Computed change in volume per atom and substitution energy of selected antimony-doped crystals

The following table gives calculated change in volume per atom and substitution energy for 9 antimony-doped crystals. The calculations used PBEsol and were carried out with VASP 6.6.1.

```
crystal    crystal structure                      defect  change in volume (%)  substitution energy (eV)
LiBi                  P4/mmm  Sb-doped, cell of 32 atoms                 -0.53                      0.00
InAuTe2                  R3m  Sb-doped, cell of 28 atoms                 -0.17                      0.22
MgCu4Sn                F-43m  Sb-doped, cell of 24 atoms                  0.40                      0.34
In2Fe2SeC               P4mm  Sb-doped, cell of 24 atoms                  1.07                      0.55
Si9Ge                    I-4  Sb-doped, cell of 30 atoms                  1.58                      0.93
TiCd2SnO6                 R3  Sb-doped, cell of 40 atoms                  1.16                      1.08
Hg4Se3S                 P3m1  Sb-doped, cell of 32 atoms                  1.64                      1.11
PbSnS2                  Pmmm  Sb-doped, cell of 24 atoms                  1.70                      1.54
SiP2                    Pa-3  Sb-doped, cell of 24 atoms                  4.09                      1.61
```

The substitution energy ranges from 0.00 eV for Sb-doped LiBi to 1.61 eV for Sb-doped SiP2. A larger change in volume per atom goes, for most of the crystals, with a higher substitution energy. Sb-doped Si9Ge and Sb-doped TiCd2SnO6 run against the tendency: with a change in volume per atom of 1.58 % against 1.16 %, Sb-doped Si9Ge has the larger change in volume per atom, whereas its substitution energy, 0.93 eV against 1.08 eV, is lower.

Only neutral defects are included, and the energies assume that atoms are exchanged with the pure elements.